For each of 6 point defects in crystals that contain aluminium, the table gives gap between filled and empty levels and maximum atomic spin moment. The values come from calculations with optB88-vdW, carried out in SIESTA. The calculations used structures previously relaxed with PBE.

```
crystal,crystal structure,defect,gap between filled and empty levels (eV),max. spin moment of an atom (μB)
AlAs,zinc blende,"Al-on-As antisite, cell of 32 atoms",0.00,0.540
AlInP2,R3m,"In vacancy, cell of 27 atoms",0.00,0.609
AlN,wurtzite,"Al vacancy, cell of 35 atoms",0.37,0.619
GaAlN2,P-4m2,"Ga vacancy, cell of 31 atoms",0.43,0.620
CaAlF5,C2/c,"Al vacancy, cell of 27 atoms",0.04,0.647
AlBN2,–,"C-doped, sheet, cell of 32 atoms",0.94,0.660
```

The table shows a tendency for the maximum atomic spin moment to be larger in crystals whose gap between filled and empty levels is larger. Against the trend, the Al vacancy in AlN, although its gap between filled and empty levels (0.37 eV) is larger than that of the Al vacancy in CaAlF5 (0.04 eV), has a maximum atomic spin moment of 0.619 μB, which is smaller than the 0.647 μB of the Al vacancy in CaAlF5. Averaged over the 3 crystals that contain nitrogen, the gap between filled and empty levels is 0.58 eV. Over the others it is 0.01 eV.